**Band gap and volume per atom of crystals with the zinc-blende structure**

The table below lists the band gap and volume per atom of 6 crystals with the zinc-blende structure, all calculated with BLYP+D3(BJ) in SIESTA 5.4.2.

<table>
<tr><th>crystal</th><th>band gap (eV)</th><th>volume per atom (Å³)</th></tr>
<tr><td>HgSe</td><td>0.00</td><td>29.02</td></tr>
<tr><td>HgTe</td><td>0.00</td><td>34.26</td></tr>
<tr><td>HgS</td><td>0.00</td><td>25.77</td></tr>
<tr><td>ZnSe</td><td>1.39</td><td>23.10</td></tr>
<tr><td>AlP</td><td>1.81</td><td>20.48</td></tr>
<tr><td>CdSe</td><td>0.66</td><td>28.77</td></tr>
</table>

Averaged over the 3 entries that contain mercury, the band gap is 0.00 eV, whereas the remaining crystals average 1.29 eV. Moving to entries with a larger volume per atom, one usually finds that the band gap is smaller. One deviation concerns CdSe and HgS, where the volume per atom is larger for CdSe (28.77 Å³, compared with 25.77 Å³ for HgS) but the band gap of CdSe (0.66 eV) is larger than that of HgS (0.00 eV). Compared with measurement, band gaps from BLYP+D3(BJ) are usually too small.